The band gaps below were calculated for 8 crystals that contain oxygen with PBEsol, using Quantum ESPRESSO. Unlike the other columns, the mean atomic mass is taken from the formula.

| crystal | structure | mean atomic mass (u) | band gap (eV) |
|---|---|---|---|
| ZrHf2GeO8 | R3m | 54.1 | 2.251 |
| KV2HO6 | R3 | 23.8 | 2.231 |
| LiTaO3 | P4mm | 47.2 | 2.169 |
| Ca2TeSeO6 | Pm | 38.3 | 1.869 |
| LaCrO3 | R-3c | 47.8 | 1.328 |
| Ca2TiRuO6 | P4/mmm | 32.5 | 0.000 |
| LiW2O4 | spinel | 62.7 | 0.000 |
| Sr3ZrTiRuO9 | P3m1 | 43.1 | 0.000 |

No clear trend connects mean atomic mass with band gap in this table. PBEsol tends to give band gaps below the measured values.